# Elastic constant C44 and transverse speed of sound computed for a set of crystals that contain boron

This table gives computed elastic constant C44 and transverse speed of sound for 10 crystals that contain boron. The calculations used MACE-MPA-0 as implemented in MACE.

| crystal | C44 (GPa) | transverse speed of sound (km/s) |
|---|---|---|
| B5Sb2AsP2 (R3m) | 51.1 | 3.46 |
| TiTaB2 (R-3m) | 180.5 | 3.94 |
| YBO3 (cubic perovskite) | 249.3 | 5.07 |
| Fe2Co21B6 (Fm-3m) | 118.9 | 3.65 |
| AlGaBP3 (P3m1) | 37.1 | 3.49 |
| AlInB2N4 (P-4m2) | 112.0 | 4.70 |
| Sc3InB (Pm-3m) | 44.7 | 3.44 |
| InBP2 (R3m) | 23.9 | 2.30 |
| AgBO2 (I-42d) | 83.7 | 3.39 |
| LaIn2BO6 (R32) | 16.0 | 1.73 |

A higher transverse speed of sound usually goes with a higher elastic constant C44 in this set. An exception appears for AlGaBP3 and AgBO2. Their transverse speeds of sound are 3.49 km/s and 3.39 km/s, so the transverse speed of sound of AlGaBP3 is higher. Their elastic constants C44 are 37.1 GPa and 83.7 GPa, so the elastic constant C44 of AlGaBP3 is lower. The transverse speed of sound spans from 1.73 km/s for LaIn2BO6 to 5.07 km/s for YBO3. Calculations of this kind do not establish that each crystal can be made. Some of these crystals exist only on paper.